**Computed minimum direct gap and lattice parameter c for crystals of space group I-42d**

We calculated the minimum direct gap and lattice parameter c of 12 crystals of space group I-42d with PBE+D3 in CP2K 2026.2. The table collects the results.

```
crystal,minimum direct gap (eV),c (Å)
MgSiN2,3.9,7.9899
ZnCl2,3.9,10.3215
MgSiAs2,1.5,10.7834
LiInSe2,1.6,11.8230
SnTe2,0.6,11.9756
MgSiP2,1.4,10.1692
GaCuS2,0.7,10.5448
GaAgSe2,0.3,11.0874
SnO2,2.5,7.8863
SnSe2,1.1,10.9191
GaAgTe2,0.3,12.2042
GaCuTe2,0.3,12.1114
```

Crystals with a larger minimum direct gap tend to have a smaller lattice parameter c. LiInSe2 runs against this tendency: its minimum direct gap is larger than that of GaCuS2 (1.6 eV vs. 0.7 eV), but its lattice parameter c is larger (11.8230 Å vs. 10.5448 Å). Likewise, SnTe2 has a larger minimum direct gap than GaAgSe2 (0.6 eV vs. 0.3 eV) but a larger lattice parameter c (11.9756 Å vs. 11.0874 Å). In the series MgSiN2 3.9 eV, MgSiP2 1.4 eV, MgSiAs2 1.5 eV, one element moves down its group, but the minimum direct gap does not change in one direction throughout.